Below are bulk modulus, longitudinal speed of sound and density of 11 crystals that contain selenium. We calculated them with LAMMPS at the Stillinger-Weber level.

```
crystal	bulk modulus (GPa)	longitudinal speed of sound (km/s)	density (g/cm³)
HgSe (zinc blende)	51.60	3.050	8.25
ZnCd2HgSe4 (P-4m2)	55.93	3.806	6.33
ZnCd3TeSe3 (Amm2)	54.77	4.046	5.71
Zn3HgSe4 (P-43m)	67.55	4.097	6.17
Cd3HgSe2S2 (P3m1)	58.82	4.107	6.00
Zn2Cd2TeSe3 (R3m)	60.06	4.139	5.66
ZnCdSe2 (I-42d)	60.05	4.249	5.55
Zn2Cd2TeSeS2 (P-42_1m)	65.80	4.604	5.18
Zn8Te3Se2S3 (Pm)	84.03	5.072	5.03
Zn5CdSeS5 (P3m1)	81.05	5.267	4.45
Zn4TeSeS2 (P-4m2)	90.38	5.343	4.81
```

Zn4TeSeS2 has the highest bulk modulus here (90.38 GPa). HgSe has the lowest (51.60 GPa). Where the longitudinal speed of sound is higher, the bulk modulus is usually higher too. The tendency does not hold for ZnCdSe2 compared with Zn3HgSe4. ZnCdSe2 has the higher longitudinal speed of sound, 4.249 km/s against 4.097 km/s. Its bulk modulus of 60.05 GPa is still lower than the 67.55 GPa of Zn3HgSe4. 5 crystals in the table contain sulfur. Their mean bulk modulus is 76.02 GPa, compared with 58.33 GPa for the remaining ones. Some of these crystals exist only on paper. Calculations of this kind do not tell us which ones can be made.